Table of defect formation energy and maximum shift of a host atom for point defects in crystals that contain tungsten

Here are 18 point defects in crystals that contain tungsten. For each I give the defect formation energy and maximum shift of a host atom as I calculated them at the SevenNet-0 level with SevenNet.

```
crystal    crystal structure                                                                 defect  defect formation energy (eV)  max. shift of a host atom (Å)
HfWN                    P31m                                     Hf-on-W antisite, cell of 27 atoms                        -1.107                            0.1
Nb3WSi8                 Immm                             Nb vacancy (site 1 of 2), cell of 35 atoms                         2.336                            0.1
TaWMo4P6                Pmm2                                       H interstitial, cell of 25 atoms                         0.980                            0.2
TaWN2                  P-6m2  W vacancy, −1.2% biaxial strain in the (0001) plane, cell of 35 atoms                        -0.041                            0.4
NbW3Mo3                  R3m                                           Nb vacancy, cell of 27 atoms                         3.015                            0.1
W5Mo2C7                   Cm                              C vacancy (site 6 of 7), cell of 41 atoms                         0.477                            0.1
WMo                     Cmmm                                           Mo vacancy, cell of 31 atoms                         2.706                            0.1
HfWN2                  P-6m2                     N vacancy (next to 2 Hf and 3 W), cell of 31 atoms                         0.805                            0.5
W                        bcc                                       W interstitial, cell of 33 atoms                         6.483                            0.5
Ta2WMoN4               P-6m2                                            W vacancy, cell of 31 atoms                         0.644                            0.2
Al10WMo                 P312                             Al vacancy (site 3 of 5), cell of 47 atoms                         0.877                            0.1
Hf2W2C3                 R-3m                                           Hf vacancy, cell of 27 atoms                         3.504                            0.2
Al4NiCuW2             P4/mmm                                           Cu vacancy, cell of 31 atoms                         0.641                            0.1
W2MoSi6                 C222              Si vacancy (next to 3 Mo, 5 Si and 2 W), cell of 35 atoms                         0.530                            0.2
WSiC2                 P6_3mc                                      Si interstitial, cell of 33 atoms                         1.654                            0.7
HfTa3WC5                 R3m                              C vacancy (site 1 of 5), cell of 29 atoms                         1.071                            0.2
WB2                 P6_3/mmc                                            W vacancy, cell of 47 atoms                         1.139                            0.1
WS2                        –                               S-on-W antisite, sheet, cell of 36 atoms                         5.592                            0.2
```

I get the highest defect formation energy for the W interstitial in W (6.483 eV) and the lowest defect formation energy for the Hf-on-W antisite in HfWN (-1.107 eV). I can't find any clear relation between defect formation energy and maximum shift of a host atom in this table. If I take only the 4 crystals that contain nitrogen, the defect formation energy averages 0.075 eV. The others average 2.215 eV. For the defect energies, atoms are exchanged with the pure elements, and the defects carry no charge.